**A table of lattice parameter a and lattice parameter b for crystals of space group P2 that contain oxygen**

For 11 crystals of space group P2 that contain oxygen we calculated the lattice parameter a and lattice parameter b with r2SCAN, using GPAW, and the results are collected in the table below.

| crystal | a (Å) | b (Å) |
|---|---|---|
| Ge3SnO8 | 4.43 | 5.4261 |
| HfGe2SnO8 | 4.56 | 5.5331 |
| MgCdW2O8 | 4.85 | 5.8023 |
| Hf3SnO8 | 4.88 | 5.7270 |
| LaLuTaNbO8 | 5.17 | 5.5871 |
| LaYTaNbO8 | 5.20 | 5.5943 |
| TiSiGeO6 | 5.29 | 5.9397 |
| ZrSiGeO6 | 5.33 | 6.1280 |
| HfSiGeO6 | 5.33 | 6.1155 |
| ZrHfGe2O8 | 5.43 | 5.4578 |
| Hf2TiGeO8 | 5.44 | 5.4626 |

Sorting the crystals by lattice parameter a gives no clear ordering of the lattice parameter b. Taken as a group, the 3 crystals that contain silicon average 6.0611 Å in lattice parameter b, against 5.5738 Å for all other entries. Going down the group in the series TiSiGeO6 5.9397 Å, ZrSiGeO6 6.1280 Å, HfSiGeO6 6.1155 Å, the lattice parameter b does not change in one direction throughout. Of all the crystals listed, ZrSiGeO6 has the largest lattice parameter b (6.1280 Å) and Ge3SnO8 the smallest (5.4261 Å).

Calculations of this kind do not show whether all of these crystals can be made, and some of them exist only on paper.